## Table of minimum optical phonon frequency and density for crystals that contain sulfur

The table lists the minimum optical phonon frequency and density of 13 crystals that contain sulfur. All values were calculated with r2SCAN in the unnamed plane-wave code.

```
crystal     structure  min. optical phonon at Γ (cm⁻¹)  density (g/cm³)
Zn5Hg2Te6S        R3m                            14.98             6.22
BaW2S6           C2/m                            26.37             5.09
CuCSN          P6_3mc                            26.52             2.98
Cd3SeS2          P3m1                            32.95             5.02
ZnHgSeS          Pmm2                            34.80             6.47
Na4Cd2CS2      P4/mmm                            37.96             3.51
La4TeSO4         Cmmm                            47.81             6.09
NaInS2         Pna2_1                            51.13             3.11
Zn2CdSeS2      Cmc2_1                            51.17             4.79
BaMgSO           Cmcm                            61.70             4.25
Ga2S3            Imm2                            87.27             3.57
CuS          P4_2/mmc                           129.70             4.45
Ni3SO6             R3                           165.07             5.56
```

The density is highest for ZnHgSeS (6.47 g/cm³) and lowest for CuCSN (2.98 g/cm³). In this table, the density does not follow the minimum optical phonon frequency in any clear way. The mean density is 5.83 g/cm³ for the crystals that contain zinc. There are 3 of them. The mean for all other crystals is 4.36 g/cm³. NaInS2 and Zn2CdSeS2 are close in minimum optical phonon frequency (51.13 cm⁻¹ and 51.17 cm⁻¹). They are far apart in density (3.11 g/cm³ and 4.79 g/cm³).